### Crystals of space group P-6m2 that contain silver: volume per atom and formation energy

The table lists the volume per atom and formation energy of 6 crystals of space group P-6m2 that contain silver, calculated with RPBE in SIESTA. Mean atomic masses are given for reference. They follow from the chemical formulas and are not results of the calculations.

| crystal | mean atomic mass (u) | volume per atom (Å³) | formation energy (eV/atom) |
|---|---|---|---|
| Y6ZnAg | 88 | 28.2 | -0.0315 |
| KAgMo2C2 | 60 | 16.3 | 0.4753 |
| LiY6Ag | 81 | 29.8 | 0.1031 |
| Ba2AgAuBi2 | 166 | 35.4 | -0.7740 |
| CaY6Ag | 85 | 32.2 | 0.1120 |
| Y6MgAg | 83 | 30.0 | 0.0127 |

Of the crystals in the table, KAgMo2C2 has the highest formation energy at 0.4753 eV/atom, and Ba2AgAuBi2 has the lowest, at -0.7740 eV/atom. On the whole, the crystals whose formation energy is higher are those whose mean atomic mass is lower. One counterexample is CaY6Ag, whose formation energy of 0.1120 eV/atom is higher than that of LiY6Ag (0.1031 eV/atom), although its mean atomic mass, 85 u, is higher than the 81 u of LiY6Ag.